## The density and volume per atom of crystals that contain zinc

The following data cover 17 crystals that contain zinc. Their density and volume per atom were calculated with PBEsol, using VASP 6.6.1. Unlike the other values, the mean atomic mass is fixed by the formula and was not calculated.

| crystal | structure | density (g/cm³) | mean atomic mass (u) | volume per atom (Å³) |
|---|---|---|---|---|
| ZnCr4CuO8 | I-4m2 | 5.51 | 33.2 | 10.0 |
| Zn3Al2Ge3N8 | Cmm2 | 5.33 | 36.3 | 11.3 |
| ZnO | R3m | 5.70 | 40.7 | 11.9 |
| ZnGa2GeN4 | I-42m | 6.11 | 41.7 | 11.3 |
| Zn3MoN4 | Pm | 5.90 | 43.5 | 12.3 |
| Hf2ZnCuO6 | R3 | 8.55 | 58.2 | 11.3 |
| ZnCd3O4 | Pmm2 | 6.74 | 58.3 | 14.4 |
| MgZn13 | Fm-3c | 6.73 | 62.4 | 15.4 |
| Zn3Cd2SeS4 | Cm | 4.76 | 62.8 | 21.9 |
| Zn5Sb | R32 | 6.70 | 74.8 | 18.5 |
| Zn4TeSe3 | Cm | 5.46 | 78.3 | 23.8 |
| Zn2Cd2TeSeS2 | Pm | 5.24 | 78.3 | 24.8 |
| ZnCuAgSnSe4 | C2 | 5.77 | 83.9 | 24.1 |
| Zn2SiGeSb4 | Pc | 5.40 | 89.8 | 27.6 |
| ZnTe | R3m | 5.73 | 96.5 | 27.9 |
| ZnCd2HgSe4 | Cm | 6.23 | 100.8 | 26.9 |
| Zn3CdTe4 | Pmm2 | 5.77 | 102.4 | 29.4 |

At 29.4 Å³, the volume per atom of Zn3CdTe4 is the largest in the table. The volume per atom of ZnCr4CuO8, at 10.0 Å³, is the smallest. There is a general tendency for a higher mean atomic mass to be accompanied by a larger volume per atom. Hf2ZnCuO6 is an exception: its mean atomic mass is higher than that of ZnO (58.2 u against 40.7 u), yet its volume per atom is smaller (11.3 Å³ against 11.9 Å³). The 4 crystals that contain tellurium have a mean volume per atom of 26.5 Å³, against 16.7 Å³ for the rest. It should be borne in mind that calculations such as these do not establish whether the crystals can be made. Several exist only on paper.